The table below gives the calculated mean nearest-neighbour distance and minimum direct gap of 10 crystals that contain lanthanum, obtained with WC in SIESTA.

| crystal | structure | mean nearest-neighbour distance (Å) | minimum direct gap (eV) |
|---|---|---|---|
| LaBr3 | P6_3/m | 3.0779 | 3.11 |
| LaCl3 | P6_3/m | 2.9352 | 3.88 |
| CsLaCl4 | R-3m | 2.9314 | 4.13 |
| LaOF | R-3m | 2.4504 | 4.26 |
| La4Y2O9 | C2/m | 2.3158 | 3.96 |
| KLaSn2O6 | P4/mmm | 2.2047 | 1.40 |
| KLaHf2O6 | Amm2 | 2.1911 | 3.60 |
| Ba2LaVO6 | C2/m | 2.1063 | 1.65 |
| Ba2LaPO6 | Fm-3m | 2.0465 | 4.28 |
| LaAsO4 | I4_1/a | 1.8601 | 3.66 |

In this table there is no clear relation between mean nearest-neighbour distance and minimum direct gap.